Crystals that contain tellurium: effective hole mass, volume per atom and effective electron mass

What follows is a table of 7 crystals that contain tellurium. The effective hole mass, volume per atom and effective electron mass in it were calculated at the RPBE+D3 level with GPAW 26.7.0.

| crystal | structure | hole mass (mₑ) | volume per atom (Å³) | electron mass (mₑ) |
|---|---|---|---|---|
| ZnHg2Te3 | C2 | 0.52 | 30.36 | 0.237 |
| Cd4TeS3 | P-43m | 0.26 | 27.65 | 0.109 |
| CdTe | wurtzite | 0.21 | 35.31 | 0.074 |
| Cd2TeS | P-4m2 | 0.21 | 30.03 | 0.087 |
| Cd4Te3S | P-43m | 0.18 | 32.60 | 0.075 |
| CdTe | zinc blende | 0.17 | 35.34 | 0.070 |
| GaInTeSe | R3m | 0.15 | 30.71 | 0.083 |

On the whole, effective electron mass and volume per atom move in opposite directions here. Where the effective electron mass is larger, the volume per atom is usually smaller. ZnHg2Te3 and Cd4TeS3 go against the trend. The effective electron mass is larger for ZnHg2Te3 (0.237 mₑ versus 0.109 mₑ), but the volume per atom of ZnHg2Te3 (30.36 Å³) is larger than that of Cd4TeS3 (27.65 Å³).

Among the 3 crystals that contain sulfur, the mean volume per atom is 30.09 Å³. The remaining crystals give 32.93 Å³. The volume per atom ranges from 27.65 Å³ for Cd4TeS3 up to 35.34 Å³ for CdTe (zinc blende).